## Shear modulus and Poisson's ratio of crystals that contain aluminium

Listed here are 8 crystals that contain aluminium together with their shear modulus and Poisson's ratio. The calculations used PET-OMAD-S+D3(BJ) as implemented in UPET.

| crystal | shear modulus (GPa) | Poisson's ratio |
|---|---|---|
| Al7Sb2As5 (R3m) | 32.1 | 0.29 |
| Al4InP5 (R3m) | 38.8 | 0.30 |
| AlGaIn4N6 (P3m1) | 59.5 | 0.33 |
| Al2Ga4P3N3 (C222) | 65.1 | 0.28 |
| NaAlSi2N4 (I-4) | 77.0 | 0.32 |
| Y2Al2Ga3N7 (R3m) | 115.2 | 0.27 |
| ScAl3N4 (Pm-3m) | 202.2 | 0.16 |
| AlN (NiAs type) | 203.9 | 0.19 |

At the top of the range in Poisson's ratio stands AlGaIn4N6 with 0.33. At the bottom stands ScAl3N4 with 0.16. As a rule, the entries with a higher shear modulus are those with a lower Poisson's ratio. Compare AlGaIn4N6 with Al7Sb2As5. AlGaIn4N6 has the higher shear modulus, 59.5 GPa against 32.1 GPa, and still its Poisson's ratio of 0.33 is higher than the 0.29 of Al7Sb2As5.